## Table of effective electron mass and minimum direct gap for crystals that contain nitrogen

Calculated values of effective electron mass and minimum direct gap for 14 crystals that contain nitrogen follow. Method: LDA, program: CP2K. Geometry relaxation was done separately, with r2SCAN. Unlike the other columns, mean atomic mass follows directly from the formula.

\begin{tabular}{lrrr}
\hline
crystal & electron mass (mₑ) & minimum direct gap (eV) & mean atomic mass (u) \\
\hline
ScB4N5 (R3m) & 2.8 & 2.0 & 15.82 \\
Al2BN3 (P6\_3mc) & 0.5 & 4.8 & 17.80 \\
Si3Ge3N8 (Pm) & 0.4 & 3.7 & 29.59 \\
Sc5AlN6 (R32) & 0.4 & 1.6 & 27.98 \\
Sc7AlN8 (Fmm2) & 0.4 & 1.3 & 28.36 \\
Al5B2N7 (R3m) & 0.4 & 3.8 & 18.18 \\
Ge2SiN4 (Cc) & 0.3 & 2.8 & 32.77 \\
Mg3Al2N4 (C2/c) & 0.3 & 2.9 & 20.32 \\
SiGe5N8 (I-4) & 0.3 & 2.4 & 35.95 \\
YScInN3 (I4mm) & 0.3 & 0.6 & 48.45 \\
YSc4InN6 (Cm) & 0.3 & 0.5 & 38.97 \\
ZrSi3GeSnN8 (R3m) & 0.2 & 1.0 & 34.21 \\
AlIn2BN4 (Pm) & 0.2 & 0.8 & 40.43 \\
GeSn5N8 (F-43m) & 0.1 & 0.5 & 55.59 \\
\hline
\end{tabular}

The minimum direct gap and the mean atomic mass tend to move in opposite directions across the table. Compare Si3Ge3N8 with ScB4N5: minimum direct gap 3.7 eV and 2.0 eV, mean atomic mass 29.59 u and 15.82 u. Here the larger minimum direct gap comes with the higher mean atomic mass.